## Calculated electron affinity, band gap and ionisation energy of films with (010) faces

The table lists the electron affinity, band gap and ionisation energy of 11 films with (010) faces, calculated with PBEsol in VASP. The geometries come from an earlier relaxation with PBE.

| crystal | crystal structure | film | electron affinity (eV) | band gap (eV) | ionisation energy (eV) |
|---|---|---|---|---|---|
| SiO2(010) | Pna2_1 | 14.2 Å | 4.457 | 3.645 | 8.1 |
| MgV2O6(010) | C2/m | 6.9 Å | 4.761 | 2.789 | 7.5 |
| ZrO2(010) | P2_1/c | 10.5 Å | 1.543 | 2.119 | 3.7 |
| SiGeN2O(010) | Cc | 5.7 Å | 4.463 | 1.939 | 6.4 |
| AlGaSe3(010) | Cc | 10.3 Å | 4.333 | 1.665 | 6.0 |
| Al5SbAs3P(010) | Imm2 | 4.1 Å | 3.743 | 1.336 | 5.1 |
| BeCd2Se2S(010) | Imm2 | 12.3 Å | 4.141 | 1.332 | 5.5 |
| Al2AsP(010) | Cm | 7.9 Å | 4.360 | 1.211 | 5.6 |
| GeSnO4(010) | Cmmm | 13.3 Å | 6.686 | 0.801 | 7.5 |
| Si7Ge(010) | Cmm2 | 9.5 Å, H-capped | 3.921 | 0.646 | 4.6 |
| GeSnTeS(010) | Cm | 6.3 Å | 4.211 | 0.509 | 4.7 |

The electron affinity and the ionisation energy tend to rise together. An exception: MgV2O6(010), with a larger electron affinity than SiO2(010) (4.761 eV against 4.457 eV), has an ionisation energy of 7.5 eV, which is lower than the 8.1 eV of SiO2(010). For the 5 crystals that contain oxygen, the ionisation energy averages 6.6 eV, compared with 5.2 eV for all others.